**Calculated formation energy, elastic constant C44, minimum optical phonon frequency and minimum direct gap for crystals of space group R-3m**

The table lists the formation energy, elastic constant C44, minimum optical phonon frequency and minimum direct gap of 11 crystals of space group R-3m, calculated with PBE+D3(BJ) in VASP.

| crystal | formation energy (eV/atom) | C44 (GPa) | min. optical phonon at Γ (cm⁻¹) | minimum direct gap (eV) |
|---|---|---|---|---|
| Bi2Se3 | −0.40 | 28.67 | 43 | 0.2 |
| Bi2S3 | −0.47 | 24.00 | 43 | 0.6 |
| Sb2S3 | −0.34 | 23.88 | 56 | 0.2 |
| Y2Te2S | −1.59 | 16.29 | 53 | 0.8 |
| Sc2Se3 | −1.67 | 13.61 | 68 | 1.7 |
| MgAl2Se2S2 | −1.13 | 11.71 | 41 | 2.3 |
| Y2Se3 | −1.85 | 9.67 | 56 | 2.1 |
| CdCl2 | −1.18 | 6.19 | 127 | 3.6 |
| CdPbI4 | −0.89 | 5.62 | 13 | 2.2 |
| CdBr2 | −1.07 | 5.56 | 76 | 2.9 |
| Cd2I3Cl | −0.93 | 4.70 | 37 | 1.9 |

The elastic constant C44 ranges from 4.70 GPa for Cd2I3Cl to 28.67 GPa for Bi2Se3. For the majority of entries, a larger minimum direct gap is accompanied by a lower elastic constant C44. The tendency does not hold for MgAl2Se2S2 relative to Cd2I3Cl: with 2.3 eV against 1.9 eV, MgAl2Se2S2 has the larger minimum direct gap, but its elastic constant C44 of 11.71 GPa is higher than that of Cd2I3Cl, 4.70 GPa.